## Worked example: minimum direct gap, ionisation energy and electron affinity of films that contain iodine

The table below lists the calculated minimum direct gap, ionisation energy and electron affinity of 7 films that contain iodine, obtained with HSEsol in VASP. Before these calculations, all structures were relaxed with a different method, PBE.

| crystal | crystal structure | film | minimum direct gap (eV) | ionisation energy (eV) | electron affinity (eV) |
|---|---|---|---|---|---|
| CsI(110) | – | 11 Å, Cs at the surface | 4.4 | 5.920 | 1.536 |
| KI(110) | CsCl type | 12.3 Å | 3.9 | 5.766 | 1.823 |
| BiSeI(010) | Pnma | 4.2 Å | 2.8 | 6.615 | 3.860 |
| Y3C2I(11-20) | P-3m1 | 7.5 Å | 1.1 | 3.172 | 2.124 |
| CsRbI2(110) | – | 11 Å, Rb at the surface | 4.3 | 6.057 | 1.783 |
| CsKI2(110) | – | 11 Å, K at the surface | 4.2 | 6.173 | 1.944 |
| CsPbI3(010) | Pnma | 4.9 Å | 3.8 | 6.664 | 2.856 |

If the rows are compared pairwise, the one with the larger electron affinity usually has the smaller minimum direct gap. Against the tendency, BiSeI(010) combines a larger electron affinity than Y3C2I(11-20) (3.860 eV against 2.124 eV) with a minimum direct gap that is larger (2.8 eV against 1.1 eV). At the top of the range stands CsI(110), with a minimum direct gap of 4.4 eV. At the bottom stands Y3C2I(11-20), with 1.1 eV.